Listed in the table are the density, elastic constant C33 and elastic constant C11 of 10 crystals that contain yttrium, computed with PET-MAD-S 1.6 using the UPET 0.3.1 code.

```
crystal     structure  density (g/cm³)  C33 (GPa)  C11 (GPa)
YScGa2N4         R-3m             6.16      426.3     375.14
YSc2AlN4       I4/mmm             4.69      440.2     338.70
YIn4N5           R-3m             7.94      341.2     334.10
Y2ScInN4          R3m             6.14      339.4     321.83
YAl2Ga3N6        P3m1             5.00      344.5     308.30
YNi2Si2        I4/mmm             5.90      205.5     233.98
YSc2InP4       I4/mmm             4.20      178.7     199.67
YAlN2            P3m1             4.17      210.1     198.33
LaYPt4Ge4        P4mm            11.38      171.7     159.33
Y3AgAs2Te2      P-4m2             5.14       26.3      43.14
```

At one end of the range is LaYPt4Ge4, whose density is highest in the table at 11.38 g/cm³, and at the other end is YAlN2, whose density is lowest, at 4.17 g/cm³. If you compare the elastic constant C11 with the density crystal by crystal, no clear trend appears. The 3 crystals that contain aluminium have a mean density of 4.62 g/cm³, while the rest average 6.69 g/cm³.